The density, formation energy and mean nearest-neighbour distance of crystals of space group C2

This table gives 8 crystals of space group C2 and their density, formation energy and mean nearest-neighbour distance. All values come from PBE calculations run in VASP 6.6.1.

| crystal | density (g/cm³) | formation energy (eV/atom) | mean nearest-neighbour distance (Å) |
|---|---|---|---|
| Ca2WMoO8 | 4.7 | −2.57 | 1.9121 |
| Zn2GeP2Br2 | 3.9 | −0.25 | 2.3757 |
| NaVP2S7 | 2.0 | −0.53 | 2.1611 |
| Co4SiGe7 | 7.4 | −0.18 | 2.4409 |
| CoCu2SnSe4 | 5.6 | −0.24 | 2.4289 |
| GeSnO4 | 3.4 | −1.45 | 1.8310 |
| Al2GaP3O12 | 2.8 | −2.48 | 1.5805 |
| In2Cu2TeSe2S | 5.4 | −0.40 | 2.4429 |

Of the crystals in the table, Co4SiGe7 has the highest formation energy, at −0.18 eV/atom. Ca2WMoO8 has the lowest, at −2.57 eV/atom. Crystals with a larger mean nearest-neighbour distance mostly have a higher formation energy as well. The tendency does not hold for In2Cu2TeSe2S and CoCu2SnSe4. The mean nearest-neighbour distance of In2Cu2TeSe2S is larger: 2.4429 Å against 2.4289 Å. But its formation energy is lower: −0.40 eV/atom against −0.24 eV/atom. The 3 crystals that contain oxygen have a mean formation energy of −2.17 eV/atom. The others have a mean of −0.32 eV/atom.